**Elastic constant C33, longitudinal speed of sound and minimum direct gap of crystals of three elements**

The table below lists the elastic constant C33, longitudinal speed of sound and minimum direct gap of 9 crystals of three elements, all calculated with PBEsol in Quantum ESPRESSO.

\begin{tabular}{lrrr}
\hline
crystal & C33 (GPa) & longitudinal speed of sound (km/s) & minimum direct gap (eV) \\
\hline
BaAsH (R3m) & 43 & 3.455 & 0.982 \\
SrCa2N2 (P-3m1) & 74 & 5.521 & 1.779 \\
NaInS2 (R-3m) & 76 & 4.781 & 1.994 \\
SrCa2Se3 (P-3m1) & 84 & 4.711 & 2.735 \\
Ba2HF3 (R3m) & 87 & 4.278 & 4.109 \\
NaBO2 (I-42d) & 188 & 9.275 & 6.426 \\
CaCrO4 (I4\_1/amd) & 189 & 6.039 & 2.265 \\
Be2CdN2 (P-3m1) & 334 & 6.897 & 1.618 \\
AlGa2N3 (P-3m1) & 565 & 8.584 & 2.552 \\
\hline
\end{tabular}

NaBO2 has the highest longitudinal speed of sound here, 9.275 km/s, while BaAsH has the lowest longitudinal speed of sound, 3.455 km/s. The longitudinal speed of sound and the elastic constant C33 mostly rise together here.

The tendency does not hold everywhere. Compare SrCa2N2 and Ba2HF3: the longitudinal speed of sound is 5.521 km/s for SrCa2N2 and 4.278 km/s for Ba2HF3, while the elastic constant C33 is 74 GPa for SrCa2N2 and 87 GPa for Ba2HF3, so the elastic constant C33 of SrCa2N2 is lower. NaBO2 and Be2CdN2 are another exception: NaBO2 has the higher longitudinal speed of sound (9.275 km/s against 6.897 km/s), yet its elastic constant C33 is lower, at 188 GPa compared with 334 GPa.